Calculation results for point defects in crystals that contain indium, distance to the site's neighbours and change in volume per atom

The table covers 7 point defects in crystals that contain indium. Its columns give the distance to the site's neighbours and change in volume per atom. Every value comes from a calculation with r2SCAN+D3(BJ) in VASP.

\begin{tabular}{lrrrr}
\hline
crystal & crystal structure & defect & mean distance to neighbours (Å) & change in volume (\%) \\
\hline
In2Sb2Te5Se & Cm & 10\% Bi & 3.00 & -0.952 \\
InSb & zinc blende & 25\% Hg & 2.78 & -1.301 \\
GaInS2 & P6\_3mc & 12.5\% Pb & 2.74 & 2.913 \\
InSiTe3 & P-31m & Bi-doped, cell of 30 atoms & 2.65 & -0.545 \\
InTe & R3m & As-doped, cell of 28 atoms & 2.62 & -2.329 \\
Ga2In2Se3S & P3m1 & Zn-doped, cell of 32 atoms & 2.42 & -2.484 \\
Ga3InSe3S & P3m1 & Al-doped, cell of 32 atoms & 2.42 & -0.056 \\
\hline
\end{tabular}

Here the change in volume per atom does not follow the distance to the site's neighbours in any clear pattern. The change in volume per atom ranges from -2.484 % for Zn-doped Ga2In2Se3S to 2.913 % for GaInS2 with 12.5% Pb.